Computed volume per atom and elastic constant C11 of crystals of space group R-3m

We calculate the volume per atom and elastic constant C11 of 13 crystals of space group R-3m with PET-MAD-S 1.6+D3(BJ) in UPET 0.3.1 and collect the values in the table below.

```json
[
  {"crystal": "Sb2Se3", "volume per atom (Å³)": 27.061, "C11 (GPa)": 77.4},
  {"crystal": "YSc2Al2N5", "volume per atom (Å³)": 10.569, "C11 (GPa)": 415.2},
  {"crystal": "Bi4Te3Se3", "volume per atom (Å³)": 31.693, "C11 (GPa)": 67.5},
  {"crystal": "KYS2", "volume per atom (Å³)": 25.418, "C11 (GPa)": 101.0},
  {"crystal": "NaAsF4", "volume per atom (Å³)": 12.445, "C11 (GPa)": 106.4},
  {"crystal": "SrCaI2F2", "volume per atom (Å³)": 27.435, "C11 (GPa)": 66.5},
  {"crystal": "V3Al3N8", "volume per atom (Å³)": 9.546, "C11 (GPa)": 401.4},
  {"crystal": "LiBiBr4", "volume per atom (Å³)": 27.749, "C11 (GPa)": 41.1},
  {"crystal": "InP", "volume per atom (Å³)": 25.390, "C11 (GPa)": 102.6},
  {"crystal": "MgCl2", "volume per atom (Å³)": 22.143, "C11 (GPa)": 78.4},
  {"crystal": "MgBr2", "volume per atom (Å³)": 26.475, "C11 (GPa)": 64.1},
  {"crystal": "MgI2", "volume per atom (Å³)": 33.896, "C11 (GPa)": 50.7},
  {"crystal": "LiSbBr4", "volume per atom (Å³)": 26.438, "C11 (GPa)": 43.1}
]
```

The elastic constant C11 peaks at 415.2 GPa for YSc2Al2N5 and bottoms out at 41.1 GPa for LiBiBr4. Crystals with a higher elastic constant C11 mostly have a smaller volume per atom. Bi4Te3Se3 and LiSbBr4 go against this tendency: Bi4Te3Se3 has the higher elastic constant C11 (67.5 GPa against 43.1 GPa), yet its volume per atom is larger (31.693 Å³ against 26.438 Å³). The tendency fails again for MgI2 against LiBiBr4. With 50.7 GPa, MgI2 has a higher elastic constant C11 than LiBiBr4 with 41.1 GPa, while its volume per atom, 33.896 Å³, is larger than the 27.749 Å³ of LiBiBr4. The series MgCl2 78.4 GPa, MgBr2 64.1 GPa, MgI2 50.7 GPa replaces one element by the next heavier member of its group, and the elastic constant C11 decreases each time.